Calculated Poisson's ratio and band gap of crystals that contain selenium

The following 7 crystals that contain selenium are listed with their Poisson's ratio and band gap, as calculated with revPBE+D3(BJ) in the program SIESTA.

| crystal | Poisson's ratio | band gap (eV) |
|---|---|---|
| Mg3Se2S (I-4m2) | 0.38 | 3.04 |
| Zn3Se2S (I-4m2) | 0.33 | 1.79 |
| Ga2SeS (P-3m1) | 0.25 | 1.24 |
| Cd3Se2S (I-4m2) | 0.40 | 0.97 |
| CdSe (wurtzite) | 0.41 | 0.90 |
| ZnCd2Te2Se (P3m1) | 0.39 | 0.70 |
| In2SeS (P-3m1) | 0.28 | 0.59 |

Among these crystals, the Poisson's ratio is highest for CdSe and lowest for Ga2SeS, at 0.41 and 0.25 respectively. There is no obvious connection here between the band gap and the Poisson's ratio.